Mean nearest-neighbour distance, elastic constant C12 and elastic constant C13 across crystals that contain lithium

The table lists the mean nearest-neighbour distance, elastic constant C12 and elastic constant C13 of 9 crystals that contain lithium, all calculated with PBEsol in GPAW.

| crystal | mean nearest-neighbour distance (Å) | C12 (GPa) | C13 (GPa) |
|---|---|---|---|
| Li3Ag (I4/mmm) | 2.8234 | 20.2 | 26.9 |
| NaLiCu2Se2 (P4mm) | 2.6111 | 12.3 | 26.7 |
| LiGaS2 (R-3m) | 2.4997 | 44.2 | 26.1 |
| LiY3Se2S3 (P-62m) | 2.4827 | 49.1 | 20.1 |
| LiSb (P4/mmm) | 3.0870 | 5.9 | 19.6 |
| Li2Ag (P6/mmm) | 2.6329 | 27.0 | 18.2 |
| RbLiSe (P4/nmm) | 2.9047 | 10.8 | 16.0 |
| SrLi4Se2I2 (P4/mmm) | 2.6869 | 20.0 | 15.9 |
| LiInTl2Cl6 (P4/mmm) | 2.6249 | 14.2 | 11.8 |

The mean nearest-neighbour distance spans from 2.4827 Å for LiY3Se2S3 to 3.0870 Å for LiSb. As the elastic constant C12 grows, the mean nearest-neighbour distance tends to fall, though not in every case. An exception appears between Li3Ag (elastic constant C12 20.2 GPa, mean nearest-neighbour distance 2.8234 Å) and NaLiCu2Se2 (elastic constant C12 12.3 GPa, mean nearest-neighbour distance 2.6111 Å). The elastic constant C12 is higher for Li3Ag, but its mean nearest-neighbour distance is larger.